The table summarizes SevenNet-l3i5+D3(BJ) results from SevenNet 0.13.0 for the shear modulus, maximum zone-centre phonon frequency without LO shift and bulk modulus of 6 crystals of three elements.

```
crystal    structure  shear modulus (GPa)  max. phonon at Γ, no LO shift (cm⁻¹)  bulk modulus (GPa)
Zn3In2Te6       P3m1                10.45                                 187.9               38.74
GaInS2         P-6m2                12.86                                 307.1               35.43
Ti2SN2        Cmc2_1                16.43                                 730.2               38.57
TiPtS4          P2/m                27.80                                 333.2               61.61
AlNO4         P3_221                36.67                                1092.2               73.70
Si3CO8            C2                47.83                                1142.1               32.58
```

- The highest maximum zone-centre phonon frequency without LO shift in the table belongs to Si3CO8 (1142.1 cm⁻¹), and the lowest to Zn3In2Te6 (187.9 cm⁻¹).
- There is a general trend for the maximum zone-centre phonon frequency without LO shift to be higher where the shear modulus is higher.
- TiPtS4 does not fit this tendency: its shear modulus is higher than that of Ti2SN2 (27.80 GPa against 16.43 GPa), yet its maximum zone-centre phonon frequency without LO shift is lower (333.2 cm⁻¹ against 730.2 cm⁻¹).
- Taken as a group, the 3 crystals that contain sulfur show a mean maximum zone-centre phonon frequency without LO shift of 456.8 cm⁻¹. For the remaining crystals the mean is 807.4 cm⁻¹.